Maximum zone-centre phonon frequency without LO shift and mean nearest-neighbour distance of crystals that contain titanium

SevenNet calculations with SevenNet-l3i5 gave the maximum zone-centre phonon frequency without LO shift and mean nearest-neighbour distance of the 14 crystals that contain titanium tabulated below.

| crystal | max. phonon at Γ, no LO shift (cm⁻¹) | mean nearest-neighbour distance (Å) |
|---|---|---|
| ZrTiPb2O6 (P4/mcc) | 781.3 | 2.1453 |
| ZrTiSn2O6 (Amm2) | 833.1 | 2.0011 |
| Ba3HfTi2O9 (P4/mmm) | 661.3 | 2.1888 |
| ZrTiS3O (Amm2) | 571.6 | 2.2561 |
| La2TiGaO6 (R-3) | 647.7 | 2.0872 |
| BaHfTi2O6 (R32) | 559.4 | 2.0336 |
| TiSiO4 (P6_3mc) | 1058.3 | 1.6635 |
| TiTaNb3Ru5 (Pm) | 218.2 | 2.6397 |
| HfTi2TaO8 (Pmmm) | 766.0 | 2.0128 |
| HfTi4Nb5Si6 (Amm2) | 390.2 | 2.6185 |
| ZrTi2Pb3O9 (P4mm) | 895.4 | 2.0421 |
| TiTaAl4 (Amm2) | 346.8 | 2.7252 |
| TiSi2SnC2 (P3m1) | 876.0 | 2.0108 |
| HfTiPb2O6 (Pmm2) | 687.9 | 2.0571 |

The largest mean nearest-neighbour distance belongs to TiTaAl4 (2.7252 Å), the smallest mean nearest-neighbour distance to TiSiO4 (1.6635 Å). Where the mean nearest-neighbour distance is larger, the maximum zone-centre phonon frequency without LO shift is mostly lower. Against this, ZrTiPb2O6 has a larger mean nearest-neighbour distance than BaHfTi2O6 (2.1453 Å against 2.0336 Å) but a higher maximum zone-centre phonon frequency without LO shift (781.3 cm⁻¹ against 559.4 cm⁻¹). ZrTi2Pb3O9 is also an exception: its mean nearest-neighbour distance is larger than that of ZrTiSn2O6 (2.0421 Å against 2.0011 Å), yet its maximum zone-centre phonon frequency without LO shift, 895.4 cm⁻¹, is higher than the 833.1 cm⁻¹ of ZrTiSn2O6.